# Formation energy, density and mean nearest-neighbour distance for a set of crystals that contain aluminium

The table below lists the formation energy, density and mean nearest-neighbour distance of 13 crystals that contain aluminium, calculated with PET-OMAD-S in UPET. These results say nothing about whether each crystal can be made. Several of the candidates exist only on paper.

```
crystal,structure,formation energy (eV/atom),density (g/cm³),mean nearest-neighbour distance (Å)
AlGa3Te2S4,Cm,-0.636,4.10,2.3439
Al4GaSb5,Imm2,-0.118,4.50,2.6574
Al3In3As2P4,Cm,-0.342,4.09,2.4208
Al2GaIn2As5,Cm,-0.302,4.86,2.4910
AlGa2Sb3,Cm,-0.120,5.12,2.6474
Al2InAs2P,P3m1,-0.363,4.08,2.4368
HfAlCN,P3m1,-0.443,8.73,2.1438
Al2BP3,C222_1,-0.393,2.56,2.1220
Al3P2N,P3m1,-0.585,2.58,2.1304
ScAl2InN4,Cm,-1.091,4.45,1.9455
ScAl2InN4,R3m,-1.062,5.56,2.1313
LuAlGaN3,Imm2,-0.951,8.42,2.0716
AlIn6Sb7,R3m,-0.075,5.50,2.7850
```

Mean nearest-neighbour distance and density do not appear to be related in any clear way here. Mean density: 3.33 g/cm³ for the 4 crystals that contain phosphorus, 5.69 g/cm³ for all others.